# Point defects in crystals that contain titanium: distance to the site's neighbours, density of states near the Fermi level, change in volume per atom and substitution energy

Here we look at 8 point defects in crystals that contain titanium. Their distance to the site's neighbours, density of states near the Fermi level, change in volume per atom and substitution energy were calculated in VASP with PBE, and the table below shows the results.

\begin{tabular}{lrrrrrr}
\hline
crystal & crystal structure & defect & mean distance to neighbours (Å) & DOS within 0.4 eV of the Fermi level (states/eV per atom) & change in volume (\%) & substitution energy (eV) \\
\hline
LiTiO2 & I4\_1/amd & Hf-doped, cell of 32 atoms & 2.091 & 0.311 & 2.5 & -0.2 \\
Hf3TiN4 & R-3m & C-doped, cell of 32 atoms & 2.252 & 0.325 & 0.5 & 1.2 \\
Ti2MoSi6 & C222 & Fe-doped, cell of 36 atoms & 2.621 & 0.369 & -1.1 & 1.4 \\
Zr2TiN3 & I4/mmm & Bi-doped, cell of 30 atoms & 2.386 & 0.379 & 2.9 & 7.5 \\
ZrTi2N3 & P-3m1 & Mo-doped, cell of 24 atoms & 2.201 & 0.400 & 0.3 & 2.9 \\
HfTiH4 & R-3m & Fe-doped, cell of 24 atoms & 1.836 & 0.413 & -3.0 & 2.2 \\
TiO & Pm-3m & N-doped, cell of 24 atoms & 1.995 & 0.681 & 0.3 & 3.1 \\
Ti6Sn2B & P-62m & Al-doped, cell of 27 atoms & 2.811 & 0.884 & -1.2 & 0.5 \\
\hline
\end{tabular}

Knowing the substitution energy of a crystal here tells you little about its distance to the site's neighbours, since the two show no clear connection. The distance to the site's neighbours is largest for Al-doped Ti6Sn2B, at 2.811 Å, and smallest for Fe-doped HfTiH4, at 1.836 Å. The defect energies are for neutral defects, with atoms exchanged with the pure elements.